### Minimum optical phonon frequency and density for a set of crystals that contain tin

Below are 11 crystals that contain tin. Their minimum optical phonon frequency and density were calculated using PBEsol as implemented in the unnamed code.

```
crystal,min. optical phonon at Γ (cm⁻¹),density (g/cm³)
CuAuPd4Sn2 (Pmmm),55.48,12.11
ZrSnPb2O6 (Pmm2),-80.14,8.48
ZnSnAs2 (I-42d),59.16,5.54
SiGe2Sn3 (P3m1),40.28,5.23
Si3Ge2SnN8 (Cc),98.93,4.53
Si2GeSn3N8 (Cm),99.05,6.44
SnSiO4 (F-43m),-120.60,2.61
InSn (NiAs type),76.00,6.85
PdSn2 (fluorite),130.16,8.54
Sn3Sb (I-42d),24.55,7.27
InSn3 (I-42d),19.82,7.35
```

In this table there is no clear relation between minimum optical phonon frequency and density. PdSn2 has the highest minimum optical phonon frequency in the table (130.16 cm⁻¹), and SnSiO4 the lowest minimum optical phonon frequency (-120.60 cm⁻¹). The phonon frequencies below give imaginary modes as negative values. Such a mode means the structure cannot be stable in this form.